**On the maximum shift of a host atom, maximum gap near the Fermi level and defect formation energy of point defects in crystals that contain antimony**

Below are the maximum shift of a host atom, maximum gap near the Fermi level and defect formation energy of 7 point defects in crystals that contain antimony. All values were calculated with PBEsol in the unnamed code.

| crystal | crystal structure | defect | max. shift of a host atom (Å) | max. gap near the Fermi level (eV) | defect formation energy (eV) |
|---|---|---|---|---|---|
| CsMnSb | P4/nmm | B interstitial, cell of 25 atoms | 0.460 | 0.22 | 1.4 |
| GaAlSb2 | P3m1 | Al-on-Ga antisite, cell of 36 atoms | 0.013 | 0.24 | 0.0 |
| CoSbS | P2_13 | S-on-Sb antisite, cell of 24 atoms | 0.198 | 0.27 | 0.4 |
| Zr3Ni3Sb4 | I-43d | Sb interstitial, cell of 41 atoms | 1.186 | 0.29 | 4.5 |
| Na3SbSe4 | I-43m | Sb-on-Na antisite, cell of 32 atoms | 0.737 | 0.33 | 2.3 |
| Al2Ga5Sb7 | Imm2 | Li interstitial, cell of 29 atoms | 0.136 | 0.36 | -0.1 |
| Al2SbP | R3m | F interstitial, cell of 29 atoms | 0.344 | 0.52 | -3.3 |

Where the defect formation energy was higher, the maximum shift of a host atom was usually larger too. One exception was the Al-on-Ga antisite in GaAlSb2: its defect formation energy was higher than that of the F interstitial in Al2SbP (0.0 eV against -3.3 eV), yet its maximum shift of a host atom was smaller (0.013 Å against 0.344 Å).